Tabulated are calculated shear modulus, density and bulk modulus (SevenNet-l3i5, SevenNet 0.13.0) for 10 crystals of space group Cc.

```
crystal        shear modulus (GPa)  density (g/cm³)  bulk modulus (GPa)
LaYBe2O5                        68              5.4               136.6
VWO5                            60              6.4                93.1
HfSiN2O                         49              5.4               146.4
NbAsO5                          46              4.7                45.5
Si2CSO                          42              2.4                55.0
GaCuSeS                         26              4.9                66.7
Al2GaInSb2As2                   22              4.6                52.6
SiGeP2O                         22              3.3                26.0
Ga2CdO4                         21              5.4                64.6
SiGeAs2O                        13              4.2                12.7
```

- Extremes of density: VWO5 at 6.4 g/cm³ and Si2CSO at 2.4 g/cm³.
- Crystals with a higher density mostly have a higher bulk modulus as well.
- One departure: VWO5 exceeds HfSiN2O in density (6.4 g/cm³ against 5.4 g/cm³), while its bulk modulus of 93.1 GPa is lower than the 146.4 GPa of HfSiN2O.
- Likewise, the higher density of NbAsO5 relative to Si2CSO (4.7 g/cm³ vs. 2.4 g/cm³) coincides with a lower bulk modulus (45.5 GPa vs. 55.0 GPa).
- Averaged over the 4 crystals that contain silicon, the density is 3.8 g/cm³. The remaining crystals average 5.2 g/cm³.